**Comparison of crystals that contain calcium by formation energy and band gap**

The formation energy and band gap of 8 crystals that contain calcium follow, all computed in VASP with PBEsol.

| crystal | structure | formation energy (eV/atom) | band gap (eV) |
|---|---|---|---|
| CaZn5CdPt5 | P3m1 | −0.384 | 0.00 |
| CaHgP | P-62m | −0.613 | 0.00 |
| CaAgO2 | Cmme | −1.655 | 0.00 |
| CaZrNi6B | P4mm | −0.320 | 0.00 |
| CaMnO3 | Pnma | −2.404 | 0.48 |
| CaMgGaAgSe4 | I-4 | −0.919 | 1.35 |
| Ba2CaTi4PbO12 | I4/mmm | −3.009 | 1.83 |
| Ca3Nb2O8 | C2/m | −2.970 | 4.01 |

A larger band gap mostly comes with a lower formation energy. Not every pair follows the rule. The band gap of CaMgGaAgSe4 is larger than that of CaAgO2, 1.35 eV against 0.00 eV, yet its formation energy, −0.919 eV/atom, is higher than that of CaAgO2, −1.655 eV/atom. Of the crystals listed, 4 contain oxygen. Their mean band gap is 1.58 eV, that of the others 0.34 eV.